For 10 films with (11-20) faces that contain aluminium, the mean nearest-neighbour distance and work function were calculated with PBE. The program used was Quantum ESPRESSO. The table below shows the results.

```
crystal            crystal structure   film  mean nearest-neighbour distance (Å)  work function (eV)
NbAl(11-20)                  WC type  8.8 Å                                 2.77               3.764
TaAl(11-20)                     R-3m  4.4 Å                                 2.75               3.860
Al(11-20)                        hcp  8.5 Å                                 2.75               4.042
ScAlAs2(11-20)                  R-3m  5.7 Å                                 2.61               4.123
Al4AuPd(11-20)                  R-3m  8.5 Å                                 2.54               4.429
ScAlInN3(11-20)                 P3m1  4.7 Å                                 2.08               4.479
TiAl2CoNi2(11-20)               P3m1  8.2 Å                                 2.44               4.542
Al3CuPt(11-20)                  P3m1  8.5 Å                                 2.50               4.610
Al3CuIr(11-20)                  P3m1  8.4 Å                                 2.48               4.637
AlGa2B2P5(11-20)                 R3m  5.4 Å                                 2.14               5.017
```

Of all crystals in the table, AlGa2B2P5(11-20) has the largest work function and NbAl(11-20) the smallest. As a rule of thumb for this table, the larger the work function, the smaller the mean nearest-neighbour distance. Not every pair of crystals follows it. The tendency does not hold for Al3CuIr(11-20) and ScAlInN3(11-20). For Al3CuIr(11-20), the work function is 4.637 eV and the mean nearest-neighbour distance is 2.48 Å. For ScAlInN3(11-20), they are 4.479 eV and 2.08 Å. So Al3CuIr(11-20) has the larger work function but the larger mean nearest-neighbour distance.